Here we report calculated electron affinity, ionisation energy and minimum direct gap for 8 sheets that contain bromine. All values come from PBEsol+D3(BJ) calculations run in GPAW. We used structures that had previously been relaxed with PBE+D3(BJ).

| crystal | form | electron affinity (eV) | ionisation energy (eV) | minimum direct gap (eV) |
|---|---|---|---|---|
| CaHBr | 2 layers | 2.90 | 6.958 | 4.13 |
| MgZnBr4 | 3 layers | 3.78 | 7.110 | 3.41 |
| SbBr3 | 2 layers | 4.34 | 6.636 | 2.34 |
| LiBiBr4 | 2 layers | 4.56 | 6.953 | 2.54 |
| Cd3HgBr3Cl5 | single layer | 4.68 | 7.390 | 2.71 |
| GaCuBr4 | 3 layers | 4.70 | 4.874 | 0.21 |
| Bi2BrClO2 | 2 layers | 4.87 | 7.087 | 2.28 |
| MgGeBr6 | single layer | 5.44 | 6.932 | 1.50 |

The minimum direct gap and the ionisation energy largely go together in this set: a larger minimum direct gap usually comes with a higher ionisation energy. Compare CaHBr and Cd3HgBr3Cl5. CaHBr has the larger minimum direct gap, 4.13 eV against 2.71 eV, yet the ionisation energy of CaHBr, at 6.958 eV, is lower than the 7.390 eV of Cd3HgBr3Cl5. Looking at the ionisation energy, the largest value belongs to Cd3HgBr3Cl5 (7.390 eV) and the smallest to GaCuBr4 (4.874 eV).